The table below lists the band gap, interlayer binding energy and mean nearest-neighbour distance of 8 sheets that contain iodine, all calculated with PBE+D3(BJ) in VASP.

```
crystal                       form  band gap (eV)  binding energy of the two layers (J/m²)  mean nearest-neighbour distance (Å)
Ce2TeI2        parallel, I over Te          0.000                                    0.267                               3.1455
NiICl      turned 180°, Cl over Ni          0.000                                    0.286                               2.5307
Al2GePbI2      parallel, I over Pb          0.000                                    0.270                               2.8278
NbIN         turned 180°, I over N          0.000                                    0.488                               2.3511
Hf2IBrN2       parallel, I over Br          0.593                                    0.253                               2.4145
Zn2PI           parallel, I over P          0.744                                    0.223                               2.4072
CuI             parallel, I over I          1.865                                    0.220                               2.5924
MgI2         turned 180°, I over I          3.507                                    0.140                               2.9137
```

In most cases, the crystals with a higher interlayer binding energy show a smaller band gap.